**On the basal-plane product of resistivity and mean free path, elastic constant C13 and electron mean free path at 300 K of crystals of space group P-3m1**

For 17 crystals of space group P-3m1, basal-plane product of resistivity and mean free path, elastic constant C13 and electron mean free path at 300 K were calculated with PBEsol in the unnamed code and are tabulated below.

| crystal | basal-plane product of resistivity and mean free path (×10⁻¹⁶ Ω m²) | C13 (GPa) | electron mean free path at 300 K (nm) |
|---|---|---|---|
| LaCd2Ge2 | 15.96 | 47 | 8.3 |
| HfNb2C3 | 11.20 | 181 | 5.5 |
| Al2CuRu3 | 7.18 | 117 | 3.3 |
| Y3Mg2Zn | 14.07 | 20 | 2.2 |
| PdPtSn2 | 8.02 | 96 | 12.3 |
| Hf2TiCN2 | 8.83 | 159 | 5.0 |
| InAg2Au | 8.69 | 88 | 15.9 |
| AlCu2Pt | 7.11 | 111 | 15.3 |
| Hf2TiC3 | 26.41 | 137 | 20.4 |
| Ta2NbC3 | 7.31 | 213 | 4.5 |
| ZrHf2C2N | 13.23 | 131 | 15.5 |
| Ti2VC3 | 13.68 | 160 | 5.2 |
| Hf2PC | 12.66 | 121 | 2.2 |
| AlGa2Co2 | 7.79 | 79 | 5.4 |
| In3Rh2 | 9.19 | 87 | 7.6 |
| Zr3C2N | 13.37 | 131 | 14.0 |
| NiPdSn2 | 7.43 | 97 | 12.0 |

Values of elastic constant C13 run from 20 GPa (Y3Mg2Zn) up to 213 GPa (Ta2NbC3). No clear link between the electron mean free path at 300 K and the elastic constant C13 appears here.

Similar electron mean free path at 300 K, different elastic constant C13: HfNb2C3 has 5.5 nm and 181 GPa, AlGa2Co2 has 5.4 nm and 79 GPa. The 8 crystals that contain carbon have a mean elastic constant C13 of 154 GPa, the others one of 82 GPa.